We look at 14 point defects in crystals that contain gold in this table. The columns hold the change in volume per atom, distance to the site's neighbours and density of states near the Fermi level. Every value was calculated with the unnamed plane-wave code using PBEsol.

```
crystal      crystal structure                      defect  change in volume (%)  mean distance to neighbours (Å)  DOS within 0.4 eV of the Fermi level (states/eV per atom)
Au5Sn                      R32                      25% Rh                  -2.1                             2.86                                                        0.4
ThAu                      Cmcm  Hf-doped, cell of 24 atoms                  -1.9                             2.93                                                        1.0
Ag3Au                   I4/mmm  Cu-doped, cell of 32 atoms                  -0.9                             2.82                                                        0.3
LiGaAu            half-Heusler                    12.5% Cu                  -0.9                             2.57                                                        0.4
CuAu2Sn3                 P-3m1  As-doped, cell of 36 atoms                  -0.7                             2.70                                                        0.3
La2AgAuSb4               P-4m2  Cu-doped, cell of 32 atoms                  -0.6                             3.10                                                        0.3
Ca3Au3Sb2P                 P-6                     8.33% S                  -0.4                             2.91                                                        0.2
Ta3Au                    Pm-3n  Pt-doped, cell of 32 atoms                  -0.3                             2.87                                                        1.1
NbAu2                   P6/mmm  Mo-doped, cell of 27 atoms                  -0.3                             2.94                                                        0.4
TiAu                    P4/nmm                      25% Ag                  -0.1                             2.97                                                        0.6
AlAu4                     R-3m  Ga-doped, cell of 35 atoms                   0.1                             2.82                                                        0.3
In2AuSn2                  C222  Ag-doped, cell of 30 atoms                   0.1                             2.87                                                        0.4
Ni2CuAu3Sn2               Amm2  Zn-doped, cell of 32 atoms                   0.7                             2.67                                                        0.5
Zn5Au                    P-62m                      20% Al                   3.1                             2.76                                                        0.2
```

Look at the density of states near the Fermi level and change in volume per atom columns side by side. No clear trend appears in this set. Which crystal has the largest change in volume per atom? It is Zn5Au with 20% Al, at 3.1 %. The smallest belongs to Au5Sn with 25% Rh, at -2.1 %.